Below are 14 films that contain tungsten. The density of states near the Fermi level and work function in the table come from PBE calculations run in CP2K. Before these calculations, the structures had been relaxed with PBEsol.

```
crystal	crystal structure	film	DOS within 0.2 eV of the Fermi level (states/eV per atom)	work function (eV)
TiWN2(11-20)	P-6m2	4.3 Å	0.788	4.024
TaWO4(110)	I4_1md	7.4 Å	0.221	4.789
WGe2(100)	I4/mmm	8.3 Å	0.512	4.703
WSiC2(11-20)	P6_3mc	6.2 Å	0.385	4.847
TaWC2(010)	C2/m	4.7 Å	0.539	4.598
HfWC(11-20)	P3m1	7.7 Å	0.691	3.447
TaW(010)	Cmmm	9.1 Å	0.780	4.756
WMo3Si8(010)	Immm	7.8 Å	0.545	4.516
VW3Si6Ge2(100)	C2/m	3.9 Å	1.025	4.677
Ta2WN3(10-10)	P-62m	17.9 Å	0.420	4.681
TaWSi4(100)	C2/m	8.0 Å	0.527	4.380
HfWN2(11-20)	P-6m2	7.3 Å	0.546	4.239
TiW2(11-20)	CdI2 type	11.1 Å	1.038	4.648
NiW3(111)	Cu3Au type	11.2 Å	0.963	5.006
```

NiW3(111) has the largest work function in the table at 5.006 eV, and HfWC(11-20) the smallest work function at 3.447 eV. Sorting by work function does not put the density of states near the Fermi level in any recognizable order. Compare Ta2WN3(10-10) and TiW2(11-20): almost equal in work function (4.681 eV vs. 4.648 eV), yet the density of states near the Fermi level differs clearly (0.420 states/eV per atom vs. 1.038 states/eV per atom).